## Density of states near the Fermi level and substitution energy computed for a set of aluminium-doped crystals that contain silicon

We calculated density of states near the Fermi level and substitution energy for 9 aluminium-doped crystals that contain silicon. All values come from PBE calculations carried out in GPAW.

| crystal | crystal structure | defect | DOS within 0.4 eV of the Fermi level (states/eV per atom) | substitution energy (eV) |
|---|---|---|---|---|
| LaRuSi | P4/nmm | Al-doped, cell of 24 atoms | 0.73 | 0.962 |
| Hf2TiMoSi4 | Pm | Al-doped, cell of 32 atoms | 0.54 | 0.520 |
| WSiC2 | P3m1 | Al-doped, cell of 32 atoms | 0.36 | 0.471 |
| CoSi2 | I4/mmm | Al-doped, −1.2% biaxial strain in the (001) plane, cell of 24 atoms | 0.40 | 0.192 |
| W2MoSi6 | C2/m | Al-doped, cell of 27 atoms | 0.17 | 0.098 |
| Co3NiSi8 | Pm-3m | Al-doped, cell of 24 atoms | 0.31 | 0.027 |
| SiGe2Sn | R3m | Al-doped, cell of 28 atoms | 0.13 | -0.220 |
| Li2ZnSi3 | P3m1 | Al-doped, cell of 24 atoms | 0.15 | -0.356 |
| TaSiC2 | R3m | Al-doped, cell of 28 atoms | 0.33 | -0.426 |

There is a general tendency for a higher density of states near the Fermi level to go with a higher substitution energy. A departure from this pattern is seen for Al-doped TaSiC2 and Al-doped W2MoSi6. Their densities of states near the Fermi level are 0.33 states/eV per atom and 0.17 states/eV per atom, so Al-doped TaSiC2 has the higher density of states near the Fermi level, but the substitution energies are -0.426 eV and 0.098 eV, so the substitution energy of Al-doped TaSiC2 is lower.